For 10 crystals of space group I-4m2, the c-axis lattice thermal conductivity at 300 K and volume per atom listed here were obtained from calculations with PET-OMAD-S, carried out in UPET.

\begin{tabular}{lrr}
\hline
crystal & c-axis lattice thermal conductivity at 300 K (W/(m K)) & volume per atom (Å³) \\
\hline
AlGa2N3 & 81 & 11.08 \\
Al2InN3 & 48 & 11.99 \\
AlGa2P3 & 36 & 20.23 \\
Ga2InP3 & 31 & 21.80 \\
Al3As2P & 33 & 22.04 \\
In2CuAsS2 & 4 & 23.11 \\
Al2InSbAs2 & 14 & 26.63 \\
Zn2HgTe2Se & 1 & 28.05 \\
KLiMgTe2 & 0 & 29.94 \\
KLiCdTe2 & 0 & 30.08 \\
\hline
\end{tabular}

Taken as a whole, the table shows a lower c-axis lattice thermal conductivity at 300 K for crystals whose volume per atom is larger. An exception is found in Al3As2P and Ga2InP3. The volume per atom of Al3As2P is larger (22.04 Å³ against 21.80 Å³), but its c-axis lattice thermal conductivity at 300 K, at 33 W/(m K), is higher than that of Ga2InP3, at 31 W/(m K). Taking separately the 3 crystals that contain tellurium, one obtains a mean volume per atom of 29.36 Å³. The remaining crystals give 19.55 Å³. At the upper end of the range in volume per atom stands KLiCdTe2, with 30.08 Å³. At the lower end stands AlGa2N3, with 11.08 Å³.